For 17 crystals of space group P3m1, the table gives Poisson's ratio, elastic constant C33 and volume per atom as calculated with PBEsol in the unnamed code.

| crystal | Poisson's ratio | C33 (GPa) | volume per atom (Å³) |
|---|---|---|---|
| Mg4Si3SnN8 | 0.2858 | 274.24 | 11.562 |
| NbAlCO | 0.3241 | 213.81 | 12.421 |
| WGeC2 | 0.2997 | 451.52 | 12.390 |
| Cd6Se5S | 0.3688 | 84.32 | 27.540 |
| Hf2CrCN2 | 0.2229 | 384.26 | 10.680 |
| InAuPdSn | 0.3982 | 178.91 | 20.807 |
| LiCuBrCl | 0.3882 | 58.28 | 20.826 |
| AuPdSnSb | 0.3713 | 184.81 | 21.326 |
| SiPbC2 | 0.2353 | 346.35 | 14.001 |
| HfNbMo2N4 | 0.3061 | 579.26 | 10.357 |
| Mg4TeSe2S | 0.3621 | 64.83 | 26.825 |
| GaIn2As3 | 0.2828 | 114.97 | 26.358 |
| TaWMoAs3 | 0.2640 | 397.76 | 16.232 |
| GaB2SbAs2 | 0.2072 | 232.88 | 17.897 |
| Hg2SeS | 0.3765 | 87.76 | 27.071 |
| Zn5HgTe5S | 0.3183 | 99.97 | 27.449 |
| Zn3Cd3Se2S4 | 0.3453 | 117.37 | 22.967 |

HfNbMo2N4 has the highest elastic constant C33, 579.26 GPa, and LiCuBrCl the lowest, 58.28 GPa. As a rule, where the volume per atom is larger, the elastic constant C33 is lower. Zn5HgTe5S and LiCuBrCl run against this: Zn5HgTe5S has the larger volume per atom (27.449 Å³ against 20.826 Å³), yet its elastic constant C33 is higher (99.97 GPa against 58.28 GPa). Similar volume per atom does not mean similar elastic constant C33: NbAlCO and WGeC2 have 12.421 Å³ and 12.390 Å³, but 213.81 GPa and 451.52 GPa. For the 3 crystals that contain nitrogen, the mean elastic constant C33 is 412.59 GPa. For the rest it is 188.11 GPa.